Crystals that contain strontium, calculated formation energy and band gap

The following table gives formation energy and band gap for 14 crystals that contain strontium. These are calculated values, obtained with VASP at the r2SCAN level.

| crystal | structure | formation energy (eV/atom) | band gap (eV) |
|---|---|---|---|
| RbKBaSr5 | Amm2 | 0.124 | 0.00 |
| SrBi2S6 | P-31m | -0.389 | 0.23 |
| Sr3Ca5In2Bi2 | Fmm2 | -0.643 | 0.00 |
| SrBi2 | Cmcm | -0.698 | 0.00 |
| Sr2Pd3Pt | R-3m | -0.744 | 0.00 |
| Ba3SrS6 | Imm2 | -1.917 | 1.69 |
| KSr2AsCl2 | P-6m2 | -1.942 | 0.87 |
| BaSrCuO3 | Pmmm | -2.251 | 0.00 |
| Ba2SrSn3O9 | P4/mmm | -2.494 | 1.72 |
| BaSrMn2O6 | P-6m2 | -2.590 | 1.19 |
| SrHfTi2O6 | P4/mmm | -3.002 | 0.00 |
| SrCaO2 | P4/nmm | -3.095 | 3.91 |
| BaSr2Nb2O8 | R3m | -3.181 | 4.99 |
| BaSrZr2O6 | Amm2 | -3.625 | 3.79 |

The highest formation energy belongs to RbKBaSr5 (0.124 eV/atom) and the lowest to BaSrZr2O6 (-3.625 eV/atom). Broadly, formation energy and band gap move in opposite directions: where the formation energy is higher, the band gap is usually smaller.

This does not hold for every pair. Ba3SrS6 has the higher formation energy (-1.917 eV/atom against -3.002 eV/atom for SrHfTi2O6), yet its band gap is larger: 1.69 eV against 0.00 eV. Splitting the table, the 7 crystals that contain oxygen give a mean formation energy of -2.891 eV/atom and the others -0.887 eV/atom.